Listed in the table are the longitudinal speed of sound and density of states near the Fermi level of 9 crystals that contain tellurium, computed with PBEsol using the VASP code.

```
crystal             longitudinal speed of sound (km/s)  DOS within 0.2 eV of the Fermi level (states/eV per atom)
Hf2TeN2 (P-3m1)                                  4.897                                                      0.123
CdPbTe2 (R-3m)                                   3.111                                                      0.127
Sc2GeTe (R-3m)                                   4.913                                                      0.195
Cu3SbTe4 (I-42m)                                 3.605                                                      0.373
MgZn2Te3 (P-3m1)                                 3.812                                                      0.409
PtTe2 (CdI2 type)                                3.417                                                      0.430
CdHgTeSe (R3m)                                   3.072                                                      0.506
Hg4TeSe2S (P4/mmm)                               3.058                                                      0.524
Hg4TeSe3 (Cmmm)                                  3.098                                                      0.528
```

- At one end of the range is Sc2GeTe, whose longitudinal speed of sound is highest in the table at 4.913 km/s, and at the other end is Hg4TeSe2S, whose longitudinal speed of sound is lowest, at 3.058 km/s.
- A higher density of states near the Fermi level and a lower longitudinal speed of sound tend to go together in these crystals, even if not every crystal fits the pattern.
- Not every pair follows this pattern. Compare MgZn2Te3 and CdPbTe2: MgZn2Te3 has the higher density of states near the Fermi level, 0.409 states/eV per atom to 0.127 states/eV per atom, and still its longitudinal speed of sound, 3.812 km/s, is higher than the 3.111 km/s of CdPbTe2.
- It helps to split the table in two. Of the crystals, 3 contain selenium, and their mean longitudinal speed of sound is 3.076 km/s, whereas the other crystals have a mean of 3.959 km/s.